### Calculated longitudinal speed of sound and Young's modulus for crystals of four elements

Values of longitudinal speed of sound and Young's modulus for 11 crystals of four elements. They were calculated in MACE 0.3.16 with MACE-MPA-0.

<table>
<tr><th>crystal</th><th>longitudinal speed of sound (km/s)</th><th>Young's modulus (GPa)</th></tr>
<tr><td>KSrIn3P4 (P-43m)</td><td>3.720</td><td>21.4</td></tr>
<tr><td>GaTlSeO (Pmm2)</td><td>2.935</td><td>25.3</td></tr>
<tr><td>BaPbSO6 (F-43m)</td><td>3.124</td><td>37.1</td></tr>
<tr><td>ZnCu2SnO4 (P-3m1)</td><td>5.214</td><td>84.0</td></tr>
<tr><td>SrBiSbO6 (P312)</td><td>4.645</td><td>99.1</td></tr>
<tr><td>AlNiCu2Ag (Pm)</td><td>4.699</td><td>111.3</td></tr>
<tr><td>HfTi2WO8 (P2)</td><td>5.740</td><td>115.2</td></tr>
<tr><td>LiGaNi3Cu3 (Amm2)</td><td>4.810</td><td>122.3</td></tr>
<tr><td>InFeH2O4 (Pm)</td><td>6.387</td><td>168.9</td></tr>
<tr><td>ZrSiSn2O8 (Cmm2)</td><td>7.536</td><td>261.3</td></tr>
<tr><td>TiSi2GeO8 (Imm2)</td><td>9.770</td><td>377.3</td></tr>
</table>

There is a tendency here. Crystals with a higher Young's modulus usually have a higher longitudinal speed of sound. An example that breaks the trend is AlNiCu2Ag, whose Young's modulus of 111.3 GPa is higher than the 84.0 GPa of ZnCu2SnO4, but whose longitudinal speed of sound of 4.699 km/s is lower than the 5.214 km/s of ZnCu2SnO4. For longitudinal speed of sound, the top value is 9.770 km/s, for TiSi2GeO8. The bottom value is 2.935 km/s, for GaTlSeO.